For 12 crystals of space group P4mm, the maximum atomic spin moment and degree of spin polarisation near the Fermi level were calculated with LDA, using SIESTA. The values are given in the table below. The structures used here were obtained beforehand by relaxation with rev-vdW-DF2.

```
crystal    max. spin moment of an atom (μB)  degree of spin polarisation (%)
MnGeO2                                  3.5                            11.15
Fe2PBr                                  2.1                            27.40
CoIrSb2O6                               2.1                            44.26
InFePBr                                 2.1                            25.08
Cr2SiPbO6                               2.1                            98.32
Cr2GePbO6                               2.0                            99.81
Cr2SnPbO6                               2.0                            99.94
Fe2TeSe                                 1.7                            14.08
Mn2TeSe                                 1.6                            47.54
CoIrBi2O6                               1.5                            51.53
CoIrAs2O6                               1.1                            14.54
Sc2CoIrO6                               0.3                            13.89
```

No clear relation between the maximum atomic spin moment and the degree of spin polarisation near the Fermi level is seen in this table. Along CoIrAs2O6 14.54 %, CoIrSb2O6 44.26 %, CoIrBi2O6 51.53 %, where only one element moves down its group, each step is accompanied by a rise in the degree of spin polarisation near the Fermi level.